This data set lists the maximum atomic spin moment and distance to the site's neighbours of 8 point defects in crystals that contain manganese. All values were calculated with PBEsol in the unnamed code.

| crystal | crystal structure | defect | max. spin moment of an atom (μB) | mean distance to neighbours (Å) |
|---|---|---|---|---|
| Mn2PtRuP2 | Pmn2_1 | 12.5% Co | 2.95 | 2.32 |
| MnZnO3 | R32 | La-doped, cell of 40 atoms | 2.23 | 2.41 |
| MnNi | CsCl type | Cu-doped, cell of 32 atoms | 3.42 | 2.51 |
| MnFeNi2 | Pmmm | Ti-doped, cell of 32 atoms | 2.73 | 2.52 |
| Mn3Cd2Te5 | R3m | Se-doped, cell of 30 atoms | 4.30 | 2.58 |
| MnAl2FeRh4 | P4/mmm | Mg-doped, cell of 32 atoms | 3.60 | 2.62 |
| ThMnSe3 | Cmcm | 16.7% P | 3.61 | 2.71 |
| MnPt7 | Fm-3m | Co-doped, cell of 32 atoms | 3.93 | 2.74 |

In most cases, the entries with a larger distance to the site's neighbours are also those with a larger maximum atomic spin moment. One counter-example is ThMnSe3 with 16.7% P, whose distance to the site's neighbours of 2.71 Å is larger than the 2.58 Å of Se-doped Mn3Cd2Te5. Even so, its maximum atomic spin moment is smaller, at 3.61 μB compared with 4.30 μB.